Table of mean nearest-neighbour distance and surface energy for films with (0001) faces

Here the calculated mean nearest-neighbour distance and surface energy are shown for 9 films with (0001) faces. The values come from PET-OMAD-S+D3(BJ) calculations carried out in UPET 0.3.1.

```json
[
  {"crystal": "Sn3N4(0001)", "crystal structure": "P6_3/m", "film": "8.7 Å", "mean nearest-neighbour distance (Å)": 2.0060, "surface energy (J/m²)": 1.944},
  {"crystal": "MgSnO3(0001)", "crystal structure": "R-3", "film": "4.7 Å", "mean nearest-neighbour distance (Å)": 1.9397, "surface energy (J/m²)": 1.300},
  {"crystal": "Y2O3(0001)", "crystal structure": "R-3c", "film": "5.0 Å", "mean nearest-neighbour distance (Å)": 2.0972, "surface energy (J/m²)": 1.730},
  {"crystal": "AlGaO3(0001)", "crystal structure": "R-3", "film": "8.8 Å", "mean nearest-neighbour distance (Å)": 1.8499, "surface energy (J/m²)": 1.545},
  {"crystal": "GeO2(0001)", "crystal structure": "P3_221", "film": "5.7 Å", "mean nearest-neighbour distance (Å)": 1.6998, "surface energy (J/m²)": 1.929},
  {"crystal": "Rh2O3(0001)", "crystal structure": "R-3c", "film": "4.6 Å", "mean nearest-neighbour distance (Å)": 1.9136, "surface energy (J/m²)": 1.781},
  {"crystal": "In2S3(0001)", "crystal structure": "R-3c", "film": "11.7 Å", "mean nearest-neighbour distance (Å)": 2.5452, "surface energy (J/m²)": 0.415},
  {"crystal": "Ge3N4(0001)", "crystal structure": "P6_3/m", "film": "7.7 Å", "mean nearest-neighbour distance (Å)": 1.7909, "surface energy (J/m²)": 2.412},
  {"crystal": "CrSi2(0001)", "crystal structure": "P6_422", "film": "12.6 Å", "mean nearest-neighbour distance (Å)": 2.3846, "surface energy (J/m²)": 2.783}
]
```

The values in the table do not show any clear tendency linking the surface energy with the mean nearest-neighbour distance. Looking at the mean nearest-neighbour distance column, In2S3(0001) comes out on top with 2.5452 Å and GeO2(0001) at the bottom with 1.6998 Å.